For 15 crystals of the CsCl type, the mean nearest-neighbour distance and elastic constant C11 listed here come from calculations with PBEsol, carried out in VASP 6.6.1.

```
crystal  mean nearest-neighbour distance (Å)  C11 (GPa)
BeCu                                    2.31     297.21
CoCu                                    2.42     195.06
MnNi                                    2.48     188.92
TiNi                                    2.57     191.32
PdSi                                    2.62     199.60
NbCo                                    2.64     254.02
NiSn                                    2.73     150.89
TiAu                                    2.79     144.68
MgTi                                    2.88      86.87
ZnIn                                    2.98      49.28
NaZn                                    3.06      16.67
GdAg                                    3.13      89.70
LaAu                                    3.22      94.85
GdCd                                    3.22      69.57
LaTl                                    3.39      62.43
```

The elastic constant C11 and the mean nearest-neighbour distance tend to pull in opposite directions: where the elastic constant C11 is higher, the mean nearest-neighbour distance is usually smaller. Not every crystal follows suit. Although LaAu exceeds ZnIn in elastic constant C11, with 94.85 GPa against 49.28 GPa, its mean nearest-neighbour distance of 3.22 Å is larger than that of ZnIn, which is 2.98 Å. The mean nearest-neighbour distance spans a range from 2.31 Å for BeCu up to 3.39 Å for LaTl.